**Calculated density and bulk modulus of crystals that contain aluminium**

This entry collects the density and bulk modulus of 9 crystals that contain aluminium. The values are results of PET-OMat-S calculations performed with UPET 0.3.1. The values of mean atomic mass are taken from the formula of each crystal and were not calculated.

| crystal | structure | density (g/cm³) | mean atomic mass (u) | bulk modulus (GPa) |
|---|---|---|---|---|
| Al2Ga3In3As8 | Pm | 4.854 | 75 | 56.08 |
| AlGaIn2Se4S2 | P1 | 5.115 | 71 | 62.71 |
| AlGa5As5N | Pm | 5.002 | 64 | 68.58 |
| Al2In3P4N | R3m | 4.049 | 54 | 74.33 |
| MnAl2FeSn2 | P-4m2 | 6.463 | 67 | 77.99 |
| AlCu12Sn3 | P-6m2 | 8.524 | 72 | 109.25 |
| TiAlNiCu | P4mm | 6.157 | 49 | 134.22 |
| YScAl8In2N12 | Cm | 4.248 | 31 | 165.47 |
| AlFe2Co3 | P-3m1 | 7.540 | 53 | 186.03 |

The highest bulk modulus in the table belongs to AlFe2Co3 (186.03 GPa). The lowest is that of Al2Ga3In3As8 (56.08 GPa). Crystals with a higher mean atomic mass tend, on the whole, to have a lower bulk modulus. Compare AlCu12Sn3 and AlGa5As5N: the mean atomic mass is higher for AlCu12Sn3 (72 u against 64 u), whereas the bulk modulus of AlCu12Sn3 is higher (109.25 GPa against 68.58 GPa). This does not follow the tendency. Although the mean atomic mass of Al2In3P4N (54 u) is close to that of AlFe2Co3 (53 u), their bulk moduli differ markedly: 74.33 GPa against 186.03 GPa. The mean bulk modulus is 62.46 GPa for the 3 crystals that contain gallium, as against 124.55 GPa for the rest of the table.

Whether each of these crystals can actually be prepared is not established by such calculations. Some are known only as theoretical structures.